**Calculated band gap, volume per atom and density of crystals of space group R-3m that contain sulfur**

For 7 crystals of space group R-3m that contain sulfur, the table reports band gap, volume per atom and density as obtained from calculations with r2SCAN. These calculations were carried out in VASP 6.6.1. The column of mean atomic masses is derived from the formulas, not from the calculations.

```json
[
  {"crystal": "Cs4TeS", "mean atomic mass (u)": 115, "band gap (eV)": 2.15, "volume per atom (Å³)": 52.50, "density (g/cm³)": 3.6},
  {"crystal": "CsIrS2", "mean atomic mass (u)": 97, "band gap (eV)": 0.00, "volume per atom (Å³)": 25.90, "density (g/cm³)": 6.2},
  {"crystal": "Sn3PbS4", "mean atomic mass (u)": 86, "band gap (eV)": 0.00, "volume per atom (Å³)": 24.87, "density (g/cm³)": 5.8},
  {"crystal": "HgSn3S4", "mean atomic mass (u)": 86, "band gap (eV)": 0.00, "volume per atom (Å³)": 23.51, "density (g/cm³)": 6.0},
  {"crystal": "ScInS2", "mean atomic mass (u)": 56, "band gap (eV)": 0.63, "volume per atom (Å³)": 22.72, "density (g/cm³)": 4.1},
  {"crystal": "Li4SeS", "mean atomic mass (u)": 23, "band gap (eV)": 3.49, "volume per atom (Å³)": 16.63, "density (g/cm³)": 2.3},
  {"crystal": "Rb2ZnSeSO6", "mean atomic mass (u)": 40, "band gap (eV)": 4.41, "volume per atom (Å³)": 15.34, "density (g/cm³)": 4.4}
]
```

In most cases, a higher mean atomic mass goes with a larger volume per atom. The trend does not hold for Rb2ZnSeSO6 relative to Li4SeS. The mean atomic mass is higher for Rb2ZnSeSO6 (40 u) than for Li4SeS (23 u). The volume per atom of Rb2ZnSeSO6 (15.34 Å³) is nonetheless smaller than that of Li4SeS (16.63 Å³).